## Outward shift of the neighbours and maximum gap near the Fermi level of point defects in crystals that contain nitrogen from calculation

We calculated the outward shift of the neighbours and maximum gap near the Fermi level of 10 point defects in crystals that contain nitrogen with PBEsol in GPAW 26.7.0. The results are collected in the table.

```
crystal,crystal structure,defect,mean outward shift of neighbours (Å),max. gap near the Fermi level (eV)
SiGe3N4O2,P1,"Si-on-Ge antisite (site 1 of 3), cell of 30 atoms",-0.104,3.182
MgSiN2,I-42d,"N vacancy, cell of 31 atoms",0.026,1.898
Ca2IN,R-3m,"Ca vacancy, cell of 27 atoms",0.257,2.284
SiGeN2O,Cm,"Si-on-Ge antisite, cell of 30 atoms",-0.105,3.551
Al2B3N5,C2,"B vacancy (site 2 of 2), cell of 29 atoms",0.213,2.258
Ge2N2O,Cmc2_1,"O vacancy, cell of 29 atoms",-0.266,2.618
Ge2SiN4,P2_1/m,"N vacancy (site 3 of 4), cell of 27 atoms",-0.116,0.741
Si5GeN8,Pm,"N vacancy (site 5 of 8), cell of 27 atoms",-0.089,1.334
Si3N4,P31c,"N vacancy (site 3 of 4), cell of 27 atoms",-0.086,1.219
BN,–,"N-on-B antisite, sheet, cell of 32 atoms",-0.049,3.173
```

For these crystals, the maximum gap near the Fermi level and the outward shift of the neighbours appear unrelated. Averaged over the 5 crystals that contain germanium, the outward shift of the neighbours is -0.136 Å, compared with 0.072 Å for the rest. The largest outward shift of the neighbours belongs to the Ca vacancy in Ca2IN (0.257 Å). The smallest belongs to the O vacancy in Ge2N2O (-0.266 Å).